Films with (11-20) faces: band gap and ionisation energy

This table holds calculated band gap and ionisation energy for 9 films with (11-20) faces. The method was PBEsol, run in CP2K 2026.2. The structures were relaxed beforehand with LDA.

```
crystal            crystal structure    film  band gap (eV)  ionisation energy (eV)
YScAlN3(11-20)                  P3m1   4.7 Å           0.58                   3.447
Pb3TeSeS(11-20)                 P3m1   8.6 Å           0.95                   4.584
Al2Ga2As3P(11-20)                R3m   9.8 Å           0.67                   5.088
InBP2(11-20)                     R3m   3.6 Å           1.16                   5.420
Al3GaAsP3(11-20)                 R3m   9.7 Å           0.79                   5.454
AlGa4P5(11-20)                   R3m   7.6 Å           1.11                   5.494
InGaZnO4(11-20)                  R3m   8.2 Å           1.41                   6.036
Sr2CaF6(11-20)                 P-3m1   3.9 Å           6.12                   7.052
LiNbO3(11-20)                    R3c  10.1 Å           3.12                   7.167
```

Compare the ionisation energy with the band gap. In most cases the crystal whose ionisation energy is higher also has the larger band gap. Compare Al2Ga2As3P(11-20) and Pb3TeSeS(11-20). Al2Ga2As3P(11-20) has the higher ionisation energy, 5.088 eV against 4.584 eV. But its band gap, 0.67 eV, is smaller than the 0.95 eV of Pb3TeSeS(11-20).